A table of elastic constant C44, shear modulus and density for crystals that contain magnesium

Here we collect the elastic constant C44, shear modulus and density of 17 crystals that contain magnesium. Every value was calculated with PBEsol, using the unnamed plane-wave code.

| crystal | structure | C44 (GPa) | shear modulus (GPa) | density (g/cm³) |
|---|---|---|---|---|
| MgPbO3 | R3c | 68.38 | 67.71 | 7.7 |
| MgNi2Ge | Heusler | 74.29 | 44.87 | 7.2 |
| MgCoNi2C | P4/mmm | 82.33 | 91.69 | 6.7 |
| MgCd5Te3Se3 | P3m1 | 11.65 | 13.86 | 5.4 |
| MgSnSe3 | R-3 | 17.75 | 21.18 | 5.2 |
| Mg2TiGeSe6 | R3 | 22.14 | 19.19 | 4.8 |
| MgZn2O3 | P6_3mc | 40.03 | 42.26 | 4.8 |
| MgFeO2 | P4/mmm | 19.08 | 58.06 | 4.8 |
| Mg3ZnO4 | R-3m | 86.94 | 102.19 | 4.4 |
| Mg2Cd4SeS5 | P3m1 | 14.98 | 17.25 | 4.2 |
| MgSnAsP | R3m | 15.16 | 20.22 | 3.9 |
| Mg3Cd | Cu3Au type | 23.00 | 16.98 | 3.6 |
| Mg2AsH | P4/mmm | 26.15 | 40.68 | 3.2 |
| Mg2Ge | antifluorite | 43.31 | 43.92 | 3.1 |
| MgSiP2 | I-42d | 49.62 | 31.77 | 2.3 |
| MgAl | R-3m | 24.60 | 24.40 | 2.2 |
| MgBe3 | P-6m2 | 94.09 | 74.74 | 1.9 |

If you sort the crystals by shear modulus, the elastic constant C44 generally climbs along with it, if not at every single step. Not every crystal fits, though. MgFeO2 has a higher shear modulus than MgSiP2 (58.06 GPa against 31.77 GPa), yet a lower elastic constant C44 (19.08 GPa against 49.62 GPa).

Of all the crystals in the table, MgBe3 has the highest elastic constant C44 at 94.09 GPa, while MgCd5Te3Se3 has the lowest elastic constant C44 at 11.65 GPa. Taking the 4 crystals that contain selenium on their own, their elastic constant C44 averages 16.63 GPa. For the remaining crystals the mean is 49.77 GPa.